Below are calculated values of the maximum atomic spin moments for 14 crystals that contain iron. The method is WC, and the program is FLEUR. Before these calculations, the structures were relaxed with PBE. The mean atomic mass follows directly from the formula. No calculation is needed for it.

```
crystal,structure,max. spin moment of an atom (μB),mean atomic mass (u)
Fe3NiB4,Pm,1.00,33.68
Fe2Co2N,P4/mmm,2.28,48.71
Fe3Co4Ni2Si3,P-3m1,2.75,50.41
Mn3Fe7Co4,P4/mmm,2.79,56.53
Fe4CoNi2,R-3m,2.75,57.10
MnFeCo2,Immm,2.57,57.16
Fe3PdN,Pm-3m,2.54,57.59
Fe2CoNi2,Imm2,2.66,57.60
Ga2Fe9Ge,I4/mmm,2.47,59.56
Fe8Co7Pt,P4/mmm,2.88,65.90
Fe4PdRu,Cmme,2.74,71.81
Fe7Co4Pt3,P4/mmm,3.00,86.56
MnFeCoPt,Pmmm,3.43,91.20
Fe2PdPt,I4/mmm,2.99,103.30
```

At the top of the range in maximum atomic spin moment stands MnFeCoPt, with 3.43 μB. At the bottom stands Fe3NiB4, with 1.00 μB. Crystals with a higher mean atomic mass mostly have a larger maximum atomic spin moment as well. There are exceptions. Ga2Fe9Ge does not fit the pattern when set beside Fe3Co4Ni2Si3. Its mean atomic mass is higher (59.56 u against 50.41 u). Its maximum atomic spin moment is smaller (2.47 μB against 2.75 μB). Fe2CoNi2 is another exception. Its mean atomic mass is higher than that of Mn3Fe7Co4, at 57.60 u against 56.53 u. Yet its maximum atomic spin moment is smaller, at 2.66 μB against 2.79 μB. If only the 4 crystals that contain platinum are counted, the mean maximum atomic spin moment is 3.08 μB. The other crystals give a mean of 2.46 μB.